Worked example: density and lattice parameter a of crystals of space group P-4m2 that contain bromine

This exercise uses 6 crystals of space group P-4m2 that contain bromine. Their density and lattice parameter a come from calculations with PBE+D3(BJ) in Quantum ESPRESSO. The mean atomic mass is not a calculated result. It follows from the formula.

\begin{tabular}{lrrr}
\hline
crystal & mean atomic mass (u) & density (g/cm³) & a (Å) \\
\hline
CuAgBr2 & 83 & 5.9 & 4.029 \\
LiCuBr2 & 58 & 4.4 & 4.127 \\
CdHgBr4 & 105 & 5.3 & 4.174 \\
Bi2SBr2O & 104 & 7.4 & 4.243 \\
CdHgI2Br2 & 121 & 5.5 & 4.317 \\
HgIBr & 136 & 6.2 & 4.325 \\
\hline
\end{tabular}

As a rule, the mean atomic mass is higher in the crystals whose lattice parameter a is larger. The rule is not strict. Compare LiCuBr2 and CuAgBr2. The lattice parameter a is larger for LiCuBr2, 4.127 Å against 4.029 Å. Still, the mean atomic mass of LiCuBr2 is lower, 58 u against 83 u. Take the 3 crystals that contain mercury. Their lattice parameter a is 4.272 Å on average. The remaining crystals average 4.133 Å. The lattice parameter a ranges from 4.029 Å for CuAgBr2 to 4.325 Å for HgIBr.